**Computed surface energy and minimum direct gap of selected films that contain nitrogen**

For this report I calculated the surface energy and minimum direct gap of 19 films that contain nitrogen, using PBEsol in Quantum ESPRESSO 7.5, and the results are gathered in the table below.

| crystal | crystal structure | film | surface energy (J/m²) | minimum direct gap (eV) |
|---|---|---|---|---|
| B4PN3(11-20) | P3m1 | 4.0 Å | 1.105 | 0.2 |
| CdGeN2(11-20) | P3m1 | 6.6 Å | 0.719 | 0.3 |
| Sc3Al2N5(001) | Immm | 7.6 Å | 2.888 | 0.3 |
| Y2ScAlN4(11-20) | R3m | 8.1 Å | 2.191 | 0.5 |
| Al2PN(11-20) | R3m | 10.3 Å | 0.432 | 0.7 |
| Al2GaP2N(100) | Imm2 | 9.0 Å | 0.950 | 0.8 |
| Sc2AlN3(001) | Immm | 9.2 Å | 2.779 | 0.9 |
| Hf2N2O(001) | C2/c | 4.8 Å | 2.192 | 0.9 |
| Al3InN4(11-20) | P3m1 | 6.4 Å | 1.822 | 1.5 |
| Sc3AlInN5(010) | Cm | 8.9 Å | 1.133 | 1.5 |
| In4AsP2N(11-20) | R3m | 4.0 Å | 0.419 | 1.6 |
| KH2N(100) | P4_2/ncm | 7.4 Å | 0.137 | 2.0 |
| Zr2N2O(001) | Pnma | 8.4 Å | 2.059 | 2.0 |
| YAl2N3(110) | Cmc2_1 | 15.0 Å | 1.723 | 2.2 |
| GaAlN2(100) | P-4m2 | 7.9 Å | 2.183 | 2.2 |
| MgGeN2(010) | Pna2_1 | 16.6 Å | 1.797 | 2.3 |
| BN(110) | zinc blende | 6.4 Å | 3.182 | 2.5 |
| Y2Si3N4O3(100) | P-42_1m | 3.8 Å | 1.811 | 2.6 |
| KCSN(010) | Pbcm | 16.4 Å | 0.181 | 4.1 |

Of the crystals in the table, BN(110) has the highest surface energy (3.182 J/m²) and KH2N(100) has the lowest surface energy (0.137 J/m²). No clear trend links the minimum direct gap to the surface energy in this set of results.